# Crystals of space group Pmm2: estimated Vickers hardness, Debye temperature and bulk modulus

Below are calculated estimated Vickers hardness, Debye temperature and bulk modulus for 14 crystals of space group Pmm2. Method: SevenNet-l3i5, program: SevenNet.

```json
[
  {"crystal": "Si7Ge", "estimated Vickers hardness (GPa)": 7, "elastic Debye temperature (K)": 499.7, "bulk modulus (GPa)": 88.8},
  {"crystal": "Al3BAs2P2", "estimated Vickers hardness (GPa)": 6, "elastic Debye temperature (K)": 445.0, "bulk modulus (GPa)": 75.9},
  {"crystal": "Si7Sn", "estimated Vickers hardness (GPa)": 6, "elastic Debye temperature (K)": 428.8, "bulk modulus (GPa)": 73.7},
  {"crystal": "Al3BSb2As2", "estimated Vickers hardness (GPa)": 4, "elastic Debye temperature (K)": 283.6, "bulk modulus (GPa)": 61.1},
  {"crystal": "In6As4PN", "estimated Vickers hardness (GPa)": 4, "elastic Debye temperature (K)": 237.2, "bulk modulus (GPa)": 51.9},
  {"crystal": "Al5InSb2As4", "estimated Vickers hardness (GPa)": 4, "elastic Debye temperature (K)": 271.6, "bulk modulus (GPa)": 57.2},
  {"crystal": "In4SbAsP2", "estimated Vickers hardness (GPa)": 4, "elastic Debye temperature (K)": 231.5, "bulk modulus (GPa)": 46.8},
  {"crystal": "AlIn5As4N2", "estimated Vickers hardness (GPa)": 3, "elastic Debye temperature (K)": 227.1, "bulk modulus (GPa)": 58.3},
  {"crystal": "In3SbAsP", "estimated Vickers hardness (GPa)": 3, "elastic Debye temperature (K)": 213.9, "bulk modulus (GPa)": 44.8},
  {"crystal": "Al3InSb2As2", "estimated Vickers hardness (GPa)": 3, "elastic Debye temperature (K)": 237.5, "bulk modulus (GPa)": 53.4},
  {"crystal": "Al2In2Sb3P", "estimated Vickers hardness (GPa)": 3, "elastic Debye temperature (K)": 221.3, "bulk modulus (GPa)": 47.1},
  {"crystal": "AlIn5Sb2As4", "estimated Vickers hardness (GPa)": 3, "elastic Debye temperature (K)": 205.5, "bulk modulus (GPa)": 46.9},
  {"crystal": "In6Sb3AsP2", "estimated Vickers hardness (GPa)": 3, "elastic Debye temperature (K)": 200.9, "bulk modulus (GPa)": 43.8},
  {"crystal": "In3Sb2P", "estimated Vickers hardness (GPa)": 3, "elastic Debye temperature (K)": 190.7, "bulk modulus (GPa)": 43.0}
]
```

Crystals with a higher Debye temperature mostly have a higher bulk modulus as well, though not in every case. Compare In6As4PN and AlIn5As4N2: In6As4PN has a Debye temperature of 237.2 K and AlIn5As4N2 one of 227.1 K, so In6As4PN has the higher Debye temperature. Its bulk modulus is lower, though: 51.9 GPa for In6As4PN, 58.3 GPa for AlIn5As4N2. Si7Ge has the highest bulk modulus in the table at 88.8 GPa, and In3Sb2P the lowest at 43.0 GPa.